Crystals of two elements and their calculated formation energy and Fermi velocity

Calculated values of formation energy and Fermi velocity are given below for 17 crystals of two elements. All were obtained with PBE+rVV10L using VASP.

```
crystal,formation energy (eV/atom),mean Fermi velocity (×10⁵ m/s)
MoN (I4/mmm),-0.240,4.7
NbN (rock salt),-0.976,8.1
YGa2 (P6/mmm),-0.682,6.3
ZnPt3 (Cu3Au type),-0.315,4.3
NbAg (Cmmm),0.248,5.3
NbPd3 (I4/mmm),-0.443,4.5
NbGa3 (I4/mmm),-0.337,3.4
AgPt3 (Cu3Au type),0.029,4.1
NbN (NiAs type),-1.143,4.4
SrGa2 (P6/mmm),-0.504,5.2
LaGa2 (P6/mmm),-0.717,4.7
InPt3 (Cu3Au type),-0.365,3.8
NbAg (CsCl type),0.528,3.5
NbAg (R-3m),0.284,5.4
TaS2 (R3m),-1.124,2.7
IrSn2 (fluorite),-0.326,7.3
AuPd3 (Cu3Au type),-0.053,2.9
```

No clear relation between the Fermi velocity and the formation energy is apparent in this table. A close match in the Fermi velocity is found between NbAg (Cmmm) and SrGa2 (5.3 ×10⁵ m/s and 5.2 ×10⁵ m/s). Their formation energies, 0.248 eV/atom and −0.504 eV/atom, are clearly apart. The Fermi velocity ranges from 2.7 ×10⁵ m/s for TaS2 to 8.1 ×10⁵ m/s for NbN (rock salt).